Progress table: densities of states near the Fermi level of crystals of space group P2/m

In this round I calculated densities of states near the Fermi level for 6 crystals of space group P2/m using CP2K with PBE, and I list the values here. The starting point was a set of structures relaxed earlier with rev-vdW-DF2. Unlike the other columns, the mean atomic mass needs no calculation beyond the formula.

| crystal | mean atomic mass (u) | DOS within 0.2 eV of the Fermi level (states/eV per atom) |
|---|---|---|
| HfNbTe4 | 130.3 | 0.57 |
| HfTaTe4 | 145.0 | 0.51 |
| HfVTe4 | 123.3 | 0.50 |
| NbSnTe2Se2 | 104.1 | 0.40 |
| NbCrSe2S2 | 61.2 | 0.35 |
| PdPtSe4 | 102.9 | 0.35 |

The density of states near the Fermi level shows no steady direction along HfVTe4 0.50 states/eV per atom, HfNbTe4 0.57 states/eV per atom, HfTaTe4 0.51 states/eV per atom, where one element is replaced by the next one down its group. Broadly, a crystal with a higher mean atomic mass also has a higher density of states near the Fermi level in these results. The trend does not hold for HfTaTe4 and HfNbTe4. Although the mean atomic mass of HfTaTe4 is higher (145.0 u compared with 130.3 u), its density of states near the Fermi level of 0.51 states/eV per atom is lower than the 0.57 states/eV per atom of HfNbTe4.